The table lists density and volume per atom for 10 elemental crystals, all calculated with PBE+D2 in JDFTx.

| crystal | structure | density (g/cm³) | volume per atom (Å³) |
|---|---|---|---|
| Os | hcp | 23.19 | 13.6 |
| Mg | hcp | 1.93 | 20.9 |
| Sc | hcp | 3.07 | 24.3 |
| As | R-3m | 5.93 | 21.0 |
| Al | fcc | 2.78 | 16.1 |
| Re | hcp | 21.67 | 14.3 |
| Se | P3_121 | 4.76 | 27.6 |
| Cl | Cmce | 2.06 | 28.5 |
| Be | hcp | 1.94 | 7.7 |
| Ge | I4_1/amd | 6.52 | 18.5 |

No clear relation between density and volume per atom was found in this table. Density is the mean atomic mass divided by the volume per atom. With the mass in u and the volume in Å³, the quotient times 1.6605 gives g/cm³.

With a density of 1.93 g/cm³, Mg was close to Be at 1.94 g/cm³. In volume per atom, however, the two stood apart, at 20.9 Å³ and 7.7 Å³. At the top of the range in volume per atom stood Cl with 28.5 Å³, and at the bottom Be with 7.7 Å³.